## Table of Fermi velocities for crystals of the CsCl type that contain platinum

For 7 crystals of the CsCl type that contain platinum, the table gives the Fermi velocities as we calculate them with PBE, using Elk 10.4.9. Before these calculations, PBEsol relaxes all crystal structures. The column of mean atomic masses needs no calculation, since the formula fixes it.

<table>
<tr><th>crystal</th><th>mean Fermi velocity (×10⁵ m/s)</th><th>mean atomic mass (u)</th></tr>
<tr><td>HfPt</td><td>6.5</td><td>186.79</td></tr>
<tr><td>AgPt</td><td>3.7</td><td>151.48</td></tr>
<tr><td>CoPt</td><td>2.4</td><td>127.01</td></tr>
<tr><td>TiPt</td><td>4.0</td><td>121.47</td></tr>
<tr><td>ScPt</td><td>7.7</td><td>120.02</td></tr>
<tr><td>PtSi</td><td>9.7</td><td>111.58</td></tr>
<tr><td>AlPt</td><td>10.1</td><td>111.03</td></tr>
</table>

In most cases, a higher Fermi velocity goes with a lower mean atomic mass. The tendency does not hold for HfPt and CoPt. Although HfPt has the higher Fermi velocity of the two, 6.5 ×10⁵ m/s against 2.4 ×10⁵ m/s, its mean atomic mass of 186.79 u is higher than the 127.01 u of CoPt. Of all entries, AlPt shows the highest Fermi velocity (10.1 ×10⁵ m/s) and CoPt the lowest Fermi velocity (2.4 ×10⁵ m/s).